# Table of ionisation energy, minimum direct gap and electron affinity for films with (11-20) faces

Listed below are the ionisation energy, minimum direct gap and electron affinity of 11 films with (11-20) faces. All values were calculated with PBEsol in GPAW 26.7.0. Prior to these calculations, the structures were relaxed with LDA.

| crystal | crystal structure | film | ionisation energy (eV) | minimum direct gap (eV) | electron affinity (eV) |
|---|---|---|---|---|---|
| Al2GaP3(11-20) | P3m1 | 9.6 Å | 5.511 | 1.09 | 4.6 |
| Al2AsP(11-20) | P3m1 | 7.8 Å | 5.700 | 1.73 | 4.0 |
| CdPbTeSe(11-20) | R3m | 8.5 Å | 4.690 | 1.27 | 3.8 |
| NaYF4(11-20) | – | 8 Å, Y at the surface | 7.382 | 6.16 | 1.2 |
| InCuPI(11-20) | R3m | 18.6 Å | 4.688 | 0.81 | 3.9 |
| LiZnSb(11-20) | P6_3mc | 8.7 Å | 4.025 | 0.90 | 3.4 |
| Na2YSbF8(11-20) | – | 8 Å, Sb at the surface | 6.477 | 4.75 | 1.7 |
| ZnCdO2(11-20) | R3m | 6.6 Å | 5.736 | 0.90 | 4.8 |
| CsICl2(11-20) | R-3m | 9.0 Å | 5.631 | 2.21 | 3.6 |
| Ga2AsP(11-20) | R3m | 3.9 Å | 5.415 | 1.91 | 3.8 |
| LiGaO2(11-20) | R-3m | 8.7 Å | 5.911 | 2.78 | 3.2 |

Crystals with a higher ionisation energy tend to have a larger minimum direct gap. Against this tendency, ZnCdO2(11-20) has a higher ionisation energy than Ga2AsP(11-20) (5.736 eV and 5.415 eV) and still a smaller minimum direct gap (0.90 eV and 1.91 eV). In the table, the largest minimum direct gap belongs to NaYF4(11-20) (6.16 eV) and the smallest minimum direct gap to InCuPI(11-20) (0.81 eV).